### Crystals that contain oxygen: minimum direct gaps

The following table gathers calculated minimum direct gaps for 10 crystals that contain oxygen. The calculations were performed in SIESTA at the AM05 level. The calculations start from structures that had been relaxed with LDA. The mean atomic mass is not a result of the calculations but follows directly from the chemical formula.

```
crystal                 minimum direct gap (eV)  mean atomic mass (u)
Li2MnO3 (C2/m)                            1.697                 19.47
MgZnO2 (R3m)                              1.705                 30.42
LiLaTi4Pb2O12 (I4/mmm)                    1.976                 47.19
ScAlCu2O4 (P-3m1)                         2.266                 32.88
ZrHfPb2O6 (P4/mmm)                        2.407                 78.01
TiO2 (Pbcn)                               2.754                 26.62
Rb3TaO8 (I-42m)                           3.566                 47.11
ZrHfO4 (Pmmn)                             4.152                 55.62
Li2HfO3 (C2/m)                            4.616                 40.06
ZnBe5O6 (Cm)                              4.640                 17.20
```

Knowing the minimum direct gap of a crystal in this set would tell one little about its mean atomic mass. Of the crystals in the table, ZnBe5O6 has the largest minimum direct gap, at 4.640 eV, and Li2MnO3 the smallest, at 1.697 eV.

Whether each of these crystals can be prepared is not something these calculations can establish, and a number of them exist only in theory.